Computed maximum zone-centre phonon frequency without LO shift, formation energy and minimum optical phonon frequency across crystals of space group P3m1 that contain sulfur

For 14 crystals of space group P3m1 that contain sulfur, the table gives the maximum zone-centre phonon frequency without LO shift, formation energy and minimum optical phonon frequency. These are calculated values, obtained with PBEsol in VASP.

\begin{tabular}{lrrr}
\hline
crystal & max. phonon at Γ, no LO shift (cm⁻¹) & formation energy (eV/atom) & min. optical phonon at Γ (cm⁻¹) \\
\hline
ZnHg2S3 & 318 & -0.355 & 21.9 \\
CdHgS2 & 291 & -0.394 & 32.7 \\
Cd3HgSe2S2 & 284 & -0.471 & 23.8 \\
CdPb2SeS2 & 234 & -0.524 & 48.7 \\
Zn4TeSe2S & 315 & -0.593 & 37.7 \\
Zn3CdTeS3 & 333 & -0.603 & 36.9 \\
Zn6TeSe3S2 & 324 & -0.634 & 34.4 \\
Zn6CdHgS8 & 344 & -0.685 & 20.2 \\
Zn8Se3S5 & 335 & -0.747 & 22.6 \\
LiGaS2 & 472 & -0.918 & 74.6 \\
Mg3Zn5SeS7 & 415 & -1.005 & 22.1 \\
YAuSO & 487 & -1.353 & -98.1 \\
LuCuS2 & 349 & -1.389 & 87.2 \\
NaYSO & 661 & -1.959 & 94.6 \\
\hline
\end{tabular}

The highest formation energy in the table belongs to ZnHg2S3, at -0.355 eV/atom. At the other end, NaYSO has the lowest formation energy, at -1.959 eV/atom. By and large, the formation energy and the maximum zone-centre phonon frequency without LO shift move in opposite directions here: where the formation energy is higher, the maximum zone-centre phonon frequency without LO shift is usually lower. Compare ZnHg2S3 with CdPb2SeS2. The formation energy is -0.355 eV/atom for ZnHg2S3 and -0.524 eV/atom for CdPb2SeS2, so ZnHg2S3 has the higher formation energy. Even so, its maximum zone-centre phonon frequency without LO shift is higher: 318 cm⁻¹ against 234 cm⁻¹. The 4 crystals that contain mercury have a mean formation energy of -0.476 eV/atom. The others average -0.973 eV/atom.

The phonon frequencies below follow the usual convention, with imaginary values printed as negative numbers. Their presence means this form of the structure is not stable.